I calculated the maximum shift of a host atom, defect formation energy and outward shift of the neighbours of 10 point defects in crystals that contain oxygen with r2SCAN in VASP 6.6.1 and list the results in the table below.

| crystal | crystal structure | defect | max. shift of a host atom (Å) | defect formation energy (eV) | mean outward shift of neighbours (Å) |
|---|---|---|---|---|---|
| SiO2 | P4_2/mnm | Si vacancy, cell of 23 atoms | 0.140 | 14.99 | 0.116 |
| TiSiO4 | C2/m | Ti vacancy, cell of 35 atoms | 2.008 | 13.11 | 0.214 |
| ScAl2InO6 | R3 | Al vacancy (site 1 of 2), cell of 39 atoms | 0.359 | 13.04 | 0.181 |
| YNbO4 | C2/c | O vacancy (4-fold site), cell of 23 atoms | 0.094 | 6.17 | -0.007 |
| Zn2Si2GeO8 | C2/m | O vacancy (site 2 of 4), cell of 25 atoms | 0.848 | 5.13 | 0.068 |
| ScInO3 | R-3 | In-on-Sc antisite, cell of 40 atoms | 0.061 | 5.07 | 0.046 |
| LaYAl2O6 | Imm2 | Al-on-Y antisite, cell of 40 atoms | 0.555 | 4.41 | -0.304 |
| Mg3ZnO4 | Pm-3m | Zn vacancy, cell of 31 atoms | 0.135 | 4.32 | 0.135 |
| CdO | rock salt | O vacancy, cell of 31 atoms | 0.022 | 3.31 | -0.022 |
| MnAl2O4 | spinel | Al-on-Mn antisite, cell of 28 atoms | 0.179 | 0.49 | -0.174 |

Crystals with a larger outward shift of the neighbours tend to have a higher defect formation energy as well. An exception is found for the Zn vacancy in Mg3ZnO4 and the O vacancy in YNbO4: the outward shift of the neighbours of the Zn vacancy in Mg3ZnO4 is larger (0.135 Å against -0.007 Å), yet its defect formation energy is lower (4.32 eV against 6.17 eV). Likewise, the outward shift of the neighbours of the Al vacancy in ScAl2InO6 (0.181 Å) is larger than that of the Si vacancy in SiO2 (0.116 Å), while the defect formation energy of the Al vacancy in ScAl2InO6 (13.04 eV) is lower than that of the Si vacancy in SiO2 (14.99 eV). I find the highest defect formation energy for the Si vacancy in SiO2 and the lowest for the Al-on-Mn antisite in MnAl2O4, at 14.99 eV and 0.49 eV respectively. Averaged over the 3 crystals that contain silicon, the defect formation energy is 11.08 eV. The remaining crystals average 5.26 eV. The energies I report are for neutral defects, where the exchanged atoms come from or go to the pure elements.